**The c-axis product of resistivity and mean free path, basal-plane Drude plasma energy, density and volume per atom of crystals of space group P-3m1**

The c-axis product of resistivity and mean free path, basal-plane Drude plasma energy, density and volume per atom of 15 crystals of space group P-3m1 were computed with PBEsol. VASP was used for all runs, and the table shows the results.

| crystal | c-axis product of resistivity and mean free path (×10⁻¹⁶ Ω m²) | basal-plane Drude plasma energy (eV) | density (g/cm³) | volume per atom (Å³) |
|---|---|---|---|---|
| Na2Li | 14.63 | 5.86 | 0.95 | 30.9 |
| CaAl2Ge2 | 93.50 | 2.24 | 3.76 | 21.2 |
| LiTiO2 | 152.83 | 5.43 | 3.98 | 9.1 |
| Al2Co | 7.64 | 5.37 | 4.69 | 13.3 |
| SrCd2Si2 | 16.07 | 4.52 | 5.01 | 24.4 |
| Ti2VFe3 | 9.11 | 3.90 | 7.24 | 12.0 |
| ZrNb2C3 | 11.28 | 5.61 | 7.52 | 11.5 |
| Ga3Ag2 | 8.27 | 7.67 | 7.72 | 18.3 |
| ScTi2Ru3 | 11.98 | 5.40 | 8.39 | 14.7 |
| FeCo | 4.58 | 5.89 | 9.55 | 10.0 |
| In2CuAu | 8.53 | 8.37 | 10.15 | 20.0 |
| TaNb5 | 4.50 | 7.88 | 10.21 | 17.5 |
| AuPdSn2 | 12.73 | 7.22 | 10.76 | 20.9 |
| CoRu | 4.68 | 6.41 | 11.07 | 12.0 |
| Ta5Nb | 4.85 | 7.59 | 15.64 | 17.7 |

Crystals with a higher density mostly have a higher basal-plane Drude plasma energy as well. Ti2VFe3 and Na2Li break the tendency. With 7.24 g/cm³, Ti2VFe3 has a higher density than Na2Li, which has 0.95 g/cm³. Yet the basal-plane Drude plasma energy of Ti2VFe3, 3.90 eV, is lower than that of Na2Li, 5.86 eV. The 3 crystals that contain niobium have a mean density of 11.12 g/cm³. The others have a mean of 6.94 g/cm³.